**Data brief on films that contain indium: electron affinity, band gap and ionisation energy**

The table holds calculated electron affinity, band gap and ionisation energy for 21 films that contain indium. All runs used LDA in SIESTA. The crystal structures were relaxed beforehand with PBEsol.

```
crystal,crystal structure,film,electron affinity (eV),band gap (eV),ionisation energy (eV)
YSc2InN4(100),I-4m2,9.3 Å,2.84,0.969,3.812
Sc3In2N5(100),C2/m,14.0 Å,3.56,0.353,3.909
YScInN3(010),Imm2,4.7 Å,2.50,1.451,3.947
YInTeSe(11-20),R3m,8.4 Å,3.42,0.859,4.279
InSb(110),zinc blende,13.8 Å,4.10,0.505,4.609
InTlS2(11-20),P6_3/mmc,9.6 Å,4.22,0.571,4.795
InTlSe2(101),I4/mcm,10.4 Å,3.73,1.170,4.901
Ga4InAs5(100),I-4,18.2 Å,4.23,0.820,5.054
AlGaInAs3(100),Imm2,6.2 Å,4.94,0.156,5.101
In2AsP(110),I-42d,8.4 Å,4.02,1.133,5.152
InAlN2(11-20),R3m,8.3 Å,4.47,0.894,5.360
InBAs2(11-20),R3m,3.8 Å,4.24,1.164,5.408
InP(110),zinc blende,4.2 Å,3.70,1.722,5.422
GaInP2(11-20),P3m1,8.0 Å,3.85,1.616,5.463
AlGaInN3(010),Cm,9.8 Å,4.20,1.347,5.547
Ga3In2P5(11-20),R3m,4.0 Å,3.86,1.770,5.634
Al2InAsN2(11-20),P3m1,3.5 Å,3.88,1.826,5.708
GaInO3(0001),R-3,9.4 Å,4.83,1.927,6.759
ScInO3(0001),R-3,9.6 Å,3.77,3.017,6.789
In2Si2O7(110),C2/m,10.4 Å,5.45,2.091,7.539
InF3(11-20),R-3c,8.1 Å,6.92,2.780,9.705
```

On the whole, the band gap follows the ionisation energy: a higher ionisation energy mostly comes with a larger band gap. AlGaInAs3(100) and YSc2InN4(100) do not fit the tendency. With 5.101 eV against 3.812 eV, AlGaInAs3(100) has the higher ionisation energy, while its band gap of 0.156 eV is smaller than the 0.969 eV of YSc2InN4(100). For the 3 entries that contain oxygen, the mean band gap comes to 2.345 eV. For the others it is 1.173 eV. Of all entries, ScInO3(0001) shows the largest band gap, 3.017 eV. At the other end is AlGaInAs3(100), with 0.156 eV.